Formation energy and volume per atom of crystals of two elements

19 crystals of two elements listed. Their formation energy and volume per atom were calculated with r2SCAN, run in VASP.

| crystal | structure | formation energy (eV/atom) | volume per atom (Å³) |
|---|---|---|---|
| Ta2O5 | Cmmm | −3.1006 | 13.9 |
| MgSe | rock salt | −1.4607 | 20.4 |
| Na2S | P6_3/mmc | −1.1923 | 20.0 |
| BiO2 | P4_2/mnm | −1.0429 | 15.4 |
| AlPt3 | I4/mcm | −0.7392 | 14.8 |
| AlPt4 | I4/m | −0.4858 | 15.0 |
| NiS | R3m | −0.4671 | 13.6 |
| Ga6O | R-3m | −0.3757 | 20.5 |
| Ga3Te4 | Fd-3m | −0.2164 | 28.8 |
| Cu2Pt | I4/mmm | −0.1355 | 12.8 |
| RhRu2 | C2/m | 0.0018 | 13.6 |
| V3Sb7 | Im-3m | 0.0218 | 21.8 |
| Ni3C | R-3c | 0.0426 | 9.6 |
| InCu2 | P6_3/mmc | 0.0614 | 14.9 |
| AuSn4 | I4_1/a | 0.0727 | 26.2 |
| InSn3 | I-42d | 0.0856 | 27.4 |
| TaNb | R-3m | 0.1018 | 18.5 |
| CuAg | P4/mmm | 0.1187 | 14.4 |
| Ge11C | P3m1 | 0.2333 | 21.1 |

No clear link between formation energy and volume per atom in this table. The 3 crystals that contain copper average 14.0 Å³ in volume per atom. The others average 18.8 Å³.